## Computed elastic constant C13, longitudinal speed of sound and Poisson's ratio for crystals of space group R32

Here are 11 crystals of space group R32, each with its elastic constant C13, longitudinal speed of sound and Poisson's ratio as calculated using MACE-MPA-0 in MACE.

| crystal | C13 (GPa) | longitudinal speed of sound (km/s) | Poisson's ratio |
|---|---|---|---|
| PtMo2 | 166.2 | 5.095 | 0.347 |
| LiCuRu2O6 | 142.3 | 6.510 | 0.363 |
| ScFeO3 | 116.6 | 7.797 | 0.325 |
| CrBiO3 | 113.7 | 5.109 | 0.373 |
| YGaO3 | 112.2 | 6.553 | 0.335 |
| ZnSiO3 | 102.8 | 7.762 | 0.331 |
| Pd5Sn | 101.4 | 4.211 | 0.385 |
| LiAgSb2O6 | 97.7 | 5.625 | 0.365 |
| LiAgBi2O6 | 64.8 | 4.235 | 0.341 |
| SrSc2B2O7 | 48.0 | 6.146 | 0.373 |
| Pd3Se2 | 42.0 | 3.316 | 0.367 |

The longitudinal speed of sound and the Poisson's ratio pull in opposite directions for most of these crystals, a higher longitudinal speed of sound generally coming with a lower Poisson's ratio. The trend is not without exceptions. The longitudinal speed of sound of SrSc2B2O7 is higher than that of LiAgBi2O6, 6.146 km/s compared with 4.235 km/s, but the Poisson's ratio of SrSc2B2O7 is higher: 0.373 against 0.341. Of all the crystals here, Pd5Sn has the highest Poisson's ratio, at 0.385, and ScFeO3 the lowest Poisson's ratio, at 0.325.